Results for point defects in crystals that contain platinum: maximum shift of a host atom and gap between filled and empty levels

Calculations were carried out with CP2K at the PBE level for 10 point defects in crystals that contain platinum. The maximum shift of a host atom and gap between filled and empty levels obtained are listed below.

\begin{tabular}{lrrrr}
\hline
crystal & crystal structure & defect & max. shift of a host atom (Å) & gap between filled and empty levels (eV) \\
\hline
PtS & P4\_2/mmc & S-on-Pt antisite, −1\% biaxial strain in the (001) plane, cell of 32 atoms & 0.05 & 0.26 \\
PtSnSeS3 & Ima2 & Sn interstitial, cell of 25 atoms & 0.10 & 0.00 \\
CdPtF6 & R-3 & Pt interstitial, cell of 33 atoms & 1.59 & 1.07 \\
YPtBi & half-Heusler & Pt vacancy, cell of 23 atoms & 0.07 & 0.00 \\
KPt2Se3 & R-3m & K vacancy, cell of 23 atoms & 0.08 & 0.00 \\
PtSe2 & – & Pt vacancy, sheet, cell of 35 atoms & 0.65 & 0.42 \\
Rb2PtBr6 & Fm-3m & Br vacancy, cell of 35 atoms & 0.20 & 0.44 \\
ZrPtSi & Pnma & Si vacancy, cell of 23 atoms & 0.14 & 0.00 \\
PdPtS4 & – & Pd vacancy, sheet, cell of 35 atoms & 0.63 & 0.39 \\
Pt2TeSe3 & – & Se vacancy (site 1 of 3), sheet, cell of 23 atoms & 0.31 & 0.07 \\
\hline
\end{tabular}

Crystals with a larger maximum shift of a host atom tend to have a larger gap between filled and empty levels as well. The Si vacancy in ZrPtSi goes against this: its maximum shift of a host atom is larger than that of the S-on-Pt antisite in PtS (0.14 Å against 0.05 Å), yet its gap between filled and empty levels is smaller (0.00 eV against 0.26 eV). For the Pd vacancy in PdPtS4 relative to the Br vacancy in Rb2PtBr6, too, the tendency is not observed. With 0.63 Å against 0.20 Å, the maximum shift of a host atom of the Pd vacancy in PdPtS4 is larger, whereas its gap between filled and empty levels of 0.39 eV is smaller than the value of 0.44 eV found for the Br vacancy in Rb2PtBr6.